Point defects in crystals that contain sulfur: change in volume per atom and distance to the site's neighbours

The table lists the change in volume per atom and distance to the site's neighbours of 11 point defects in crystals that contain sulfur, all calculated with PBE in VASP.

```
crystal    crystal structure                                                                defect  change in volume (%)  mean distance to neighbours (Å)
Pd2Te2SeS                 Pm                                             I-doped, cell of 24 atoms                   3.4                           2.7865
MgZnSeS                 Pmm2                                             I-doped, cell of 32 atoms                   3.1                           2.9049
CdSnS3                   R-3                                            Bi-doped, cell of 30 atoms                   2.6                           2.7891
Zn2HgSeS2               P3m1                                            Te-doped, cell of 36 atoms                   0.7                           2.8531
MgZn2SeS2               P3m1  As-doped, +1.5% biaxial strain in the (0001) plane, cell of 24 atoms                   0.6                           2.4616
ZnCd2S3                 P3m1                                            Hg-doped, cell of 24 atoms                   0.3                           2.5710
PbS                rock salt                                                              6.25% In                  −0.6                           2.9355
NaMo3S3               P6_3/m                                            Ag-doped, cell of 28 atoms                  −2.2                           3.2912
SnPbSeS                  R3m                                                                 25% N                  −2.7                           2.8147
Al2HgS4               spinel                                                                25% Co                  −3.4                           2.3313
Sn2TeS3                 Ima2                                            Al-doped, cell of 24 atoms                  −4.4                           2.5888
```

The largest change in volume per atom belongs to I-doped Pd2Te2SeS (3.4 %) and the smallest to Al-doped Sn2TeS3 (−4.4 %). Sorting the crystals by change in volume per atom leaves their distance to the site's neighbours without any recognisable pattern.